**Calculated maximum shift of a host atom, defect formation energy and outward shift of the neighbours of aluminium vacancies in crystals that contain silver**

Each row holds one of 6 aluminium vacancies in crystals that contain silver, together with its maximum shift of a host atom, defect formation energy and outward shift of the neighbours. The values come from r2SCAN calculations run in VASP 6.6.1.

```
crystal	crystal structure	defect	max. shift of a host atom (Å)	defect formation energy (eV)	mean outward shift of neighbours (Å)
LiAlAg2	Heusler	Al vacancy, cell of 31 atoms	0.05	1.4	-0.047
Ta2Al5Ag	P4/mmm	Al vacancy (next to 8 Al and 4 Ta), cell of 31 atoms	0.06	3.1	-0.012
Al3CuAg	P3m1	Al vacancy (12-fold site), cell of 29 atoms	0.12	0.1	-0.042
AlGaAg2Te4	I-4	Al vacancy, cell of 31 atoms	0.20	3.1	-0.155
Al9CuAg2	P4/mmm	Al vacancy (site 3 of 4), cell of 23 atoms	0.23	0.4	-0.058
AlGaAg2Se4	I-4	Al vacancy, cell of 31 atoms	0.25	4.7	-0.092
```

As a tendency, maximum shift of a host atom drops as outward shift of the neighbours grows. Entries with a larger outward shift of the neighbours generally show a smaller maximum shift of a host atom. For the Al vacancy in Ta2Al5Ag and the Al vacancy in LiAlAg2 the tendency is reversed: outward shift of the neighbours -0.012 Å against -0.047 Å, maximum shift of a host atom 0.06 Å against 0.05 Å, so the Al vacancy in Ta2Al5Ag has the larger outward shift of the neighbours but the larger maximum shift of a host atom. Of all entries, the Al vacancy in Ta2Al5Ag has the largest outward shift of the neighbours (-0.012 Å) and the Al vacancy in AlGaAg2Te4 the smallest (-0.155 Å). Defect energies refer to atoms exchanged with the pure elements, and every defect is neutral.